Table of band gap and maximum atomic spin moment for crystals of space group R3 that contain oxygen

The table below gives calculated band gap and maximum atomic spin moment for 10 crystals of space group R3 that contain oxygen, obtained with r2SCAN as implemented in VASP 6.6.1. All structures were relaxed with PBE in an earlier step, and were not relaxed again for these calculations.

| crystal | band gap (eV) | max. spin moment of an atom (μB) |
|---|---|---|
| MnFeBi2O6 | 0.0 | 3.93 |
| Mn2BiSbO6 | 0.0 | 3.88 |
| ScRuBi2O6 | 0.0 | 0.81 |
| VAl2BiO6 | 0.0 | 1.90 |
| Li2NbOsO6 | 0.2 | 2.08 |
| FeNi2SbO6 | 0.8 | 1.66 |
| BaHfMn2O6 | 0.9 | 4.43 |
| TiMn2SnO6 | 1.3 | 4.47 |
| GaFeBi2O6 | 1.7 | 4.07 |
| HfMn2SnO6 | 1.9 | 4.50 |

HfMn2SnO6 has the largest maximum atomic spin moment of all entries, at 4.50 μB. At the other end is ScRuBi2O6, with 0.81 μB. Sorting the table by maximum atomic spin moment shows that the band gap is mostly larger where the maximum atomic spin moment is larger, though not in every case. MnFeBi2O6 and FeNi2SbO6 go against this tendency. The maximum atomic spin moment of MnFeBi2O6 is larger (3.93 μB compared with 1.66 μB), but its band gap, at 0.0 eV, is smaller than the 0.8 eV of FeNi2SbO6. BaHfMn2O6 and HfMn2SnO6 have nearly the same maximum atomic spin moment (4.43 μB and 4.50 μB) but clearly different values of band gap (0.9 eV and 1.9 eV). The mean maximum atomic spin moment is 4.24 μB for the 5 crystals that contain manganese and 2.10 μB for those that do not.